The table lists the phonon-limited resistivity at 300 K, Drude plasma energy, electron mean free path at 300 K and density of 6 crystals of three elements, calculated with r2SCAN in the unnamed code.

\begin{tabular}{lrrrrr}
\hline
crystal & structure & resistivity from phonons at 300 K (μΩ cm) & Drude plasma energy (eV) & electron mean free path at 300 K (nm) & density (g/cm³) \\
\hline
Sc3InB & Pm-3m & 85 & 2.796 & 3 & 4.22 \\
Sc3ZnO & Pm-3m & 24 & 3.024 & 9 & 4.38 \\
InNiSb & half-Heusler & 12 & 5.084 & 13 & 8.16 \\
TiSiGe & F222 & 14 & 5.142 & 11 & 5.52 \\
Al3CuRu2 & P4/mmm & 8 & 5.249 & 19 & 7.27 \\
Ti3CN2 & Immm & 16 & 6.201 & 6 & 5.25 \\
\hline
\end{tabular}

Density and phonon-limited resistivity at 300 K mostly run opposite: a higher density usually means a lower phonon-limited resistivity at 300 K. This does not hold for InNiSb and Al3CuRu2. The density of InNiSb, 8.16 g/cm³, exceeds the 7.27 g/cm³ of Al3CuRu2, but the phonon-limited resistivity at 300 K of InNiSb is higher: 12 μΩ cm against 8 μΩ cm. The density is highest for InNiSb (8.16 g/cm³) and lowest for Sc3InB (4.22 g/cm³).